# Computed change in volume per atom and distance to the site's neighbours of point defects in crystals that contain gallium

We calculated the change in volume per atom and distance to the site's neighbours of 11 point defects in crystals that contain gallium with PBEsol in VASP. The table reports the results.

```
crystal      crystal structure                                                                defect  change in volume (%)  mean distance to neighbours (Å)
Al2Ga4P3N3                P3m1                                            Si-doped, cell of 36 atoms                  0.32                             1.76
GaAlN2                    P3m1                                                               4.17% C                  0.43                             1.95
Ga3InN4                   P3m1                                                                 25% C                  2.45                             2.02
GaBPN                   Pmn2_1                                            Hg-doped, cell of 32 atoms                  5.10                             2.21
Sc5GaN6                 P4/mmm                                                              8.33% Si                  7.10                             2.37
GaAlSb2                    R3m  Zn-doped, +2.4% biaxial strain in the (0001) plane, cell of 28 atoms                 -0.69                             2.64
AlGa2As3                  P3m1                                                              16.7% Bi                  6.20                             2.66
GaSb               zinc blende                                            Te-doped, cell of 32 atoms                  1.32                             2.75
Al2GaIn2Sb5                 Cm                                                              16.7% Hg                 -0.44                             2.77
Al2GaInSb4                  Cm                                                                25% Te                  3.00                             2.82
GaInSb2                  P-4m2                                                              12.5% Sn                  2.08                             2.87
```

At 7.10 %, the change in volume per atom of Sc5GaN6 with 8.33% Si is the largest in the table. At the other end stands Zn-doped GaAlSb2, with -0.69 %. The distance to the site's neighbours and the change in volume per atom show no clear relation in this table. With a distance to the site's neighbours of 2.64 Å, Zn-doped GaAlSb2 is close to AlGa2As3 with 16.7% Bi at 2.66 Å. Its change in volume per atom of -0.69 %, however, lies well apart from the 6.20 % of AlGa2As3 with 16.7% Bi.